Films that contain sulfur and their mean nearest-neighbour distance, band gap and electron affinity

Below are 11 films that contain sulfur. Their mean nearest-neighbour distance, band gap and electron affinity were calculated with PBE. The program was VASP 6.6.1.

| crystal | crystal structure | film | mean nearest-neighbour distance (Å) | band gap (eV) | electron affinity (eV) |
|---|---|---|---|---|---|
| Mg2ZnTe2S(11-20) | P3m1 | 4.3 Å | 2.5138 | 2.5 | 3.3 |
| Mg5Te2S3(100) | I-4m2 | 4.3 Å | 2.4903 | 1.8 | 3.1 |
| Mg2SeS(11-20) | R3m | 10.3 Å | 2.4643 | 2.8 | 3.3 |
| MgHgS2(11-20) | R3m | 4.1 Å | 2.3966 | 2.5 | 3.6 |
| ZnHgS2(11-20) | P3m1 | 6.0 Å | 2.3523 | 1.8 | 4.2 |
| ScCuS2(11-20) | P3m1 | 7.5 Å | 2.3148 | 1.4 | 3.6 |
| MgBe2Pb2S5(100) | C2/m | 19.3 Å | 2.2929 | 0.5 | 4.8 |
| AlInS3(10-10) | R-3 | 5.5 Å | 2.2731 | 1.7 | 4.6 |
| Sn3S2O4(100) | – | 7 Å, S at the surface | 2.1512 | 0.3 | 5.8 |
| Zr5S2O8(001) | – | 14 Å, S at the surface | 2.1334 | 2.2 | 4.6 |
| Zn3SO2(100) | Imm2 | 3.5 Å | 1.9570 | 2.5 | 3.7 |

- The electron affinity and the mean nearest-neighbour distance tend to move in opposite directions. There may be exceptions.
- Compare MgBe2Pb2S5(100) with Zn3SO2(100). MgBe2Pb2S5(100) has an electron affinity of 4.8 eV, Zn3SO2(100) one of 3.7 eV. Still, MgBe2Pb2S5(100) has a larger mean nearest-neighbour distance, with 2.2929 Å against 1.9570 Å.
- The largest mean nearest-neighbour distance in the table belongs to Mg2ZnTe2S(11-20), at 2.5138 Å. The smallest belongs to Zn3SO2(100), at 1.9570 Å.